**Crystals that contain carbon and their Poisson's ratio, density, bulk modulus and longitudinal speed of sound**

The table we put together listed the Poisson's ratio, density, bulk modulus and longitudinal speed of sound of 11 crystals that contain carbon, all calculated with PET-OMat-S in UPET.

```
crystal     structure  Poisson's ratio  density (g/cm³)  bulk modulus (GPa)  longitudinal speed of sound (km/s)
Si7Ge2SnC2         Cm            0.244              3.7               90.46                               6.649
ZnSiCS            R3m            0.213              4.0              124.51                               7.782
Sc4CN3          Pm-3m            0.240              4.1              179.85                               8.981
Si7Sn3C2           Cm            0.344              4.3               70.11                               4.903
Ti3CN2           Immm            0.216              5.2              254.55                               9.750
ZrNb3C2            Cm            0.335              7.3              178.27                               6.039
WSiC2             R3m            0.336              8.4              216.18                               6.206
Ru3GaC          Pm-3m            0.270              9.8              241.38                               6.505
ZrHf2CN2           Pm            0.239             11.1              239.84                               6.299
HfTaNbC3         Imm2            0.232             11.6              276.12                               6.682
Hf2TaSiC2        P3m1            0.247             11.7              200.20                               5.580
```

We saw Poisson's ratio run against longitudinal speed of sound in the main, so that a higher longitudinal speed of sound usually went with a lower Poisson's ratio. An exception we marked was Si7Ge2SnC2. Its longitudinal speed of sound of 6.649 km/s was higher than the 6.299 km/s of ZrHf2CN2, but its Poisson's ratio of 0.244 came out higher than the 0.239 of ZrHf2CN2.

We saw the same thing again with Sc4CN3 and HfTaNbC3. Of the two, Sc4CN3 had the higher longitudinal speed of sound (8.981 km/s versus 6.682 km/s), and still it had the higher Poisson's ratio, 0.240 versus 0.232. Ti3CN2 stood out with the highest longitudinal speed of sound of the set, 9.750 km/s, and Si7Sn3C2 with the lowest longitudinal speed of sound, 4.903 km/s. We grouped together the 3 crystals that contain nitrogen. Their longitudinal speed of sound averaged 8.343 km/s, while the other crystals averaged 6.293 km/s. The longitudinal speed of sound alone did not settle the Poisson's ratio. WSiC2 at 6.206 km/s and ZrHf2CN2 at 6.299 km/s were close in longitudinal speed of sound, yet their Poisson's ratios were 0.336 and 0.239.